**Computed minimum direct gaps of crystals of space group P4/mmm**

Using GPAW 26.7.0 with PW91, we calculated the minimum direct gaps of 10 crystals of space group P4/mmm. Here are the numbers. For the structures, we relied on a prior relaxation with PBEsol. Unlike the other columns, the mean atomic mass is simply worked out from the formula.

```
crystal    minimum direct gap (eV)  mean atomic mass (u)
TlPbI2Cl                       1.2                 140.2
ZrSnPb2O6                      2.4                  72.0
TiSnPb2O6                      1.8                  67.7
Ba2ZrPbO6                      1.0                  66.9
Sc2BiIO4                       2.2                  61.2
Ti2SnPbO6                      1.1                  51.8
Sc2BiClO4                      2.5                  49.8
CaTi2PbO6                      2.1                  43.9
LaYAl2O6                       3.3                  37.8
ScAlN2                         0.7                  25.0
```

For the minimum direct gap, the range runs from 0.7 eV for ScAlN2 up to 3.3 eV for LaYAl2O6. The minimum direct gap does not follow the mean atomic mass in any obvious way here. These results do not tell us which of the crystals can be made. Some of them exist only on paper.